Calculated with PBEsol in Quantum ESPRESSO, the minimum direct gap, formation energy and volume per atom of 12 crystals of space group P-6m2 are summarized in the following table. Unlike the other columns, the mean atomic mass is obtained from the formula rather than from the calculations.

```json
[
  {"crystal": "Mg2SbBr", "mean atomic mass (u)": 62.57, "minimum direct gap (eV)": 0.20, "formation energy (eV/atom)": -0.691, "volume per atom (Å³)": 29.48},
  {"crystal": "Na2LiCuSe2", "mean atomic mass (u)": 45.73, "minimum direct gap (eV)": 0.28, "formation energy (eV/atom)": -0.838, "volume per atom (Å³)": 19.60},
  {"crystal": "Li6AsN", "mean atomic mass (u)": 16.32, "minimum direct gap (eV)": 1.12, "formation energy (eV/atom)": -0.443, "volume per atom (Å³)": 12.24},
  {"crystal": "Sc3GaN4", "mean atomic mass (u)": 32.58, "minimum direct gap (eV)": 1.37, "formation energy (eV/atom)": -1.516, "volume per atom (Å³)": 12.61},
  {"crystal": "Cs6CuAuO2", "mean atomic mass (u)": 109.00, "minimum direct gap (eV)": 1.53, "formation energy (eV/atom)": -0.601, "volume per atom (Å³)": 36.08},
  {"crystal": "Tl3IBr2", "mean atomic mass (u)": 149.97, "minimum direct gap (eV)": 1.60, "formation energy (eV/atom)": -0.829, "volume per atom (Å³)": 36.63},
  {"crystal": "LaScO3", "mean atomic mass (u)": 46.37, "minimum direct gap (eV)": 1.92, "formation energy (eV/atom)": -3.271, "volume per atom (Å³)": 18.29},
  {"crystal": "Ba3Te2Se", "mean atomic mass (u)": 124.36, "minimum direct gap (eV)": 1.97, "formation energy (eV/atom)": -1.816, "volume per atom (Å³)": 39.62},
  {"crystal": "Mg3SeS2", "mean atomic mass (u)": 36.00, "minimum direct gap (eV)": 2.09, "formation energy (eV/atom)": -1.326, "volume per atom (Å³)": 18.60},
  {"crystal": "Sr3Te2Se", "mean atomic mass (u)": 99.51, "minimum direct gap (eV)": 2.33, "formation energy (eV/atom)": -1.768, "volume per atom (Å³)": 34.13},
  {"crystal": "Ca3Te2Se", "mean atomic mass (u)": 75.73, "minimum direct gap (eV)": 2.36, "formation energy (eV/atom)": -1.697, "volume per atom (Å³)": 29.44},
  {"crystal": "Y2ScAlO6", "mean atomic mass (u)": 34.57, "minimum direct gap (eV)": 3.13, "formation energy (eV/atom)": -3.484, "volume per atom (Å³)": 12.51}
]
```

Crystals with a larger minimum direct gap tend to have a lower formation energy. One departure from this trend involves Cs6CuAuO2 and Na2LiCuSe2: although the minimum direct gap of Cs6CuAuO2 is larger (1.53 eV versus 0.28 eV), its formation energy, -0.601 eV/atom, is higher than that of Na2LiCuSe2, -0.838 eV/atom. A further exception is Ca3Te2Se compared with LaScO3: its minimum direct gap is larger (2.36 eV against 1.92 eV), yet its formation energy is higher (-1.697 eV/atom against -3.271 eV/atom). Moving down the group in the series Ca3Te2Se -1.697 eV/atom, Sr3Te2Se -1.768 eV/atom, Ba3Te2Se -1.816 eV/atom, the formation energy falls at every step.